Results for crystals of space group P-4m2 that contain phosphorus: volume per atom, minimum direct gap and density

This table holds the volume per atom, minimum direct gap and density of 8 crystals of space group P-4m2 that contain phosphorus. All values were computed in VASP 6.6.1 at the LAK level.

| crystal | volume per atom (Å³) | minimum direct gap (eV) | density (g/cm³) |
|---|---|---|---|
| ZnSnP2 | 23.486 | 1.20 | 4.3 |
| Al2AsP | 22.101 | 2.23 | 3.0 |
| Ga3InP4 | 22.320 | 2.05 | 4.2 |
| Al2SbP | 25.359 | 1.25 | 3.4 |
| In2AsP | 28.231 | 0.76 | 4.9 |
| Ga2SbP | 25.516 | 0.53 | 4.8 |
| Ga2AsP | 22.387 | 1.71 | 4.5 |
| ZnSiP2 | 19.423 | 1.27 | 3.3 |

Of the crystals in the table, In2AsP has the largest volume per atom, 28.231 Å³, and ZnSiP2 the smallest, 19.423 Å³. The density and the volume per atom tend to go together. A higher density usually comes with a larger volume per atom. This does not hold for Ga2AsP against Al2SbP. With 4.5 g/cm³ its density is higher than the 3.4 g/cm³ of Al2SbP, but its volume per atom is smaller: 22.387 Å³ compared with 25.359 Å³. Mean atomic mass (u) divided by volume per atom (Å³), then multiplied by 1.6605, gives the density in g/cm³.